**Calculated band gaps for crystals of space group R32**

Below, the band gaps of 14 crystals of space group R32 are shown. These values were obtained from PBE0@PBE calculations in GPAW. Relaxation of the structures was done beforehand, with PBE. No calculation gives the mean atomic mass. It is read from the formula.

| crystal | mean atomic mass (u) | band gap (eV) |
|---|---|---|
| SnO2 | 50.2 | 4.46 |
| LaAl2BiO6 | 49.8 | 4.58 |
| BaHfAl2O6 | 46.6 | 5.64 |
| ZrAl2PbO6 | 44.8 | 4.38 |
| SrHfAl2O6 | 41.6 | 6.18 |
| BaZrAl2O6 | 37.9 | 5.69 |
| CaHfAl2O6 | 36.9 | 6.35 |
| MgHfAl2O6 | 35.3 | 6.20 |
| GeO2 | 34.9 | 5.58 |
| SrZrAl2O6 | 32.9 | 6.13 |
| YAl2GaO6 | 30.9 | 6.20 |
| CaZrAl2O6 | 28.1 | 6.32 |
| Ca2SiCO6 | 21.6 | 6.37 |
| KBe2BO3F2 | 17.1 | 8.55 |

A tendency is seen between band gap and mean atomic mass. Where the band gap is larger, the mean atomic mass is mostly lower. Against this tendency, the mean atomic mass of SrHfAl2O6 (41.6 u) is higher than that of GeO2 (34.9 u), although SrHfAl2O6 has a larger band gap (6.18 eV against 5.58 eV). Of all entries, the band gap of KBe2BO3F2 is largest (8.55 eV). That of ZrAl2PbO6 is smallest (4.38 eV). Nearly equal band gap does not mean equal mean atomic mass here. CaHfAl2O6 has 6.35 eV and 36.9 u. Ca2SiCO6 has 6.37 eV and 21.6 u.